Mean nearest-neighbour distance and work function of films with (010) faces

Calculated values of the mean nearest-neighbour distance and work function for 14 films with (010) faces are collected in the table. The calculations used PBE in SIESTA.

```
crystal          crystal structure                     film  mean nearest-neighbour distance (Å)  work function (eV)
BaSrCuO3(010)                 Imm2                    6.0 Å                                2.174                2.87
Sn2SO3(010)                      –   12 Å, S at the surface                                2.121                5.42
NiSi(010)                     Pnma                    8.4 Å                                2.279                4.63
Ti2Al3Ir(010)                    –  12 Å, Ir at the surface                                2.692                3.51
Pt3Ge(010)                    C2/m                    7.8 Å                                2.512                4.99
NiPtSiGe(010)               P2_1/m                    3.6 Å                                2.315                4.55
HfTi3N4(010)                  C2/m                    4.6 Å                                2.061                2.95
Sn2SeO3(010)                     –  12 Å, Se at the surface                                2.139                4.62
Li2Au3Sn(010)                 C2/m                    8.4 Å                                2.784                3.93
Nb2SnS(010)                   Imm2                    7.1 Å                                2.576                4.02
Ni2PtIrSi4(010)                  –  12 Å, Ir at the surface                                2.328                4.38
VNi2(010)                     Immm                    8.8 Å                                2.488                4.00
ZrPtGe2(010)                Pmn2_1                   12.5 Å                                2.645                3.55
HfTiN2(010)                   Pmmn                    6.6 Å                                2.137                2.26
```

The work function and the mean nearest-neighbour distance show no clear relation in this table.